For 16 crystals of space group Cm, the formation energy, volume per atom and band gap were calculated with SIESTA at the LDA level and are given in the table.

```
crystal         formation energy (eV/atom)  volume per atom (Å³)  band gap (eV)
Bi4Te5Se                           −0.1771                31.441          0.000
In3SbAs2                           −0.1730                29.779          0.000
Ge4SnTe4Se                         −0.1829                26.117          0.331
Mg2Zn3CdTe2Se4                     −0.6670                25.569          0.886
ZnCd3Se2S2                         −0.6180                24.565          0.981
Al4As3P                            −0.5209                21.925          1.647
Si4Ge3Sn2C                          0.2950                20.808          0.000
Ga2AsN                             −0.3997                16.140          0.000
HfGeSn2N4                          −0.7289                14.956          1.112
Al2PN                              −1.0450                14.487          0.514
Zn2Al5Cu3                          −0.0912                14.009          0.000
Hf2WMoO10                          −2.9595                13.061          0.000
Mg3HgO4                            −2.4493                12.856          0.661
Li3TaNb2O9                         −2.9151                11.994          2.430
Al2B2AsN3                          −0.7993                11.424          0.000
LiSiGeN3                           −1.2002                10.238          3.838
```

- Crystals with a larger volume per atom mostly also have a higher formation energy.
- This does not hold for Mg2Zn3CdTe2Se4 and Zn2Al5Cu3: Mg2Zn3CdTe2Se4 has the larger volume per atom of the two, 25.569 Å³ compared with 14.009 Å³, while its formation energy of −0.6670 eV/atom is lower than the −0.0912 eV/atom of Zn2Al5Cu3.
- Ge4SnTe4Se and Si4Ge3Sn2C form another exception. Although Ge4SnTe4Se has a larger volume per atom than Si4Ge3Sn2C (26.117 Å³ and 20.808 Å³), the formation energy of Ge4SnTe4Se (−0.1829 eV/atom) is lower than that of Si4Ge3Sn2C (0.2950 eV/atom).
- The mean volume per atom is 27.709 Å³ for the 3 crystals that contain tellurium and 16.634 Å³ for all other crystals in the table.
- Bi4Te5Se has the largest volume per atom (31.441 Å³) and LiSiGeN3 the smallest (10.238 Å³).

With LDA, volumes tend to come out slightly too small, so the calculated densities are slightly too high. Calculations of this kind do not show whether all of these crystals can be made. Some of them exist only on paper.